# Crystals that contain bromine: band gaps

For 7 crystals that contain bromine, band gaps were calculated with RPBE in GPAW, and the table gives the results. Relaxation of the structures was done earlier, with PBE. The mean atomic masses are fixed by the formulas and were not calculated.

| crystal | structure | band gap (eV) | mean atomic mass (u) |
|---|---|---|---|
| Cs2Sn2Br3Cl3 | P-4m2 | 0.9 | 84.9 |
| Cs2Ge2Br3Cl3 | P-4m2 | 0.9 | 75.7 |
| AgBr | rock salt | 0.8 | 93.9 |
| Li6Br3N | I4/m | 2.4 | 29.5 |
| CsRbSnI4Br2 | Cm | 0.8 | 111.6 |
| Cs2SnI4Br2 | Imm2 | 0.6 | 116.9 |
| Cs2Pb2Br3Cl3 | P-4m2 | 2.0 | 102.6 |

Band gap ranges from 0.6 eV for Cs2SnI4Br2 to 2.4 eV for Li6Br3N. Band gap and mean atomic mass tend to move in opposite directions in this table. An exception is Cs2Pb2Br3Cl3. Its band gap, 2.0 eV, is larger than that of Cs2Sn2Br3Cl3, 0.9 eV, but its mean atomic mass, 102.6 u, is higher than the 84.9 u of Cs2Sn2Br3Cl3. Split by whether they contain tin, the crystals give mean band gaps of 0.8 eV for the 3 that do and 1.5 eV for the others.